Table of density and effective electron mass: crystals of three elements

Below are 10 crystals of three elements. Their density and effective electron mass come from r2SCAN calculations run in the unnamed plane-wave code.

| crystal | structure | density (g/cm³) | electron mass (mₑ) |
|---|---|---|---|
| SnSiO4 | P-3m1 | 2.68 | 0.499 |
| HgPbS2 | I4/mcm | 8.50 | 0.365 |
| Si3SnO8 | P2/m | 5.21 | 0.449 |
| GaIn3N4 | Cm | 6.74 | 0.046 |
| SrHfO3 | P6_3/mmc | 7.19 | 0.586 |
| VAg3O4 | C2/c | 6.30 | 1.475 |
| MgCd2Se3 | Cmc2_1 | 4.81 | 0.152 |
| GdGa3O6 | C2/m | 6.14 | 0.320 |
| MgZnO2 | P-3m1 | 5.31 | 0.343 |
| ScGaO3 | Pmn2_1 | 4.87 | 1.574 |

In this table the density and the effective electron mass show no clear relation. For MgCd2Se3 the density is 4.81 g/cm³ and the effective electron mass 0.152 mₑ. For ScGaO3 the density is about the same, 4.87 g/cm³, but the effective electron mass is 1.574 mₑ.